Calculated change in volume per atom and distance to the site's neighbours of point defects in crystals that contain lithium

For 17 point defects in crystals that contain lithium, the change in volume per atom and distance to the site's neighbours come from calculations with PBEsol in VASP. The table collects them.

```
crystal,crystal structure,defect,change in volume (%),mean distance to neighbours (Å)
LiAlH4,Cmm2,"12.5% O, +0.75% biaxial strain in the (110) plane",-5.9,1.7884
Li2Te,antifluorite,25% As,-5.4,2.6307
Li3Mg2,P3m1,"Cu-doped, cell of 40 atoms",-2.6,2.9451
NaLiY2S4,C2/m,12.5% Hf,-2.1,2.5676
LiTa2AgO6,R3,"Mo-doped, cell of 40 atoms",-0.4,1.9525
Na2LiF4,spinel,12.5% In,-0.2,2.0932
Li5AgCl6,P-3m1,"S-doped, cell of 48 atoms",0.1,2.4988
Li3Sb,P6_3/mmc,"Cd-doped, cell of 24 atoms",0.6,2.9437
LiFeO2,I4_1/amd,"Zn-doped, cell of 32 atoms",0.7,2.0674
LiNbO3,R-3,"Hf-doped, cell of 40 atoms",0.8,2.0708
Li4InAgSn2,R-3m,"Hg-doped, cell of 32 atoms",1.1,2.8413
Li2NbBiO6,R3,"Re-doped, cell of 40 atoms",1.4,1.9144
LiInO,P4/mmm,25% Co,1.4,1.8991
Na3Ca2LiI2N2,Fmmm,"Sr-doped, cell of 30 atoms",1.5,2.4837
LiVO2,P4/mmm,"Pd-doped, cell of 32 atoms",3.8,2.1499
Li3Al2GaO6,C2/m,"Hg-doped, cell of 36 atoms",5.5,2.2024
Li7NbO6,R3,"Hg-doped, cell of 28 atoms",8.1,2.4019
```

The distance to the site's neighbours is largest for Cu-doped Li3Mg2 (2.9451 Å) and smallest for LiAlH4 with 12.5% O (1.7884 Å). In this table, the distance to the site's neighbours and the change in volume per atom show no clear relation.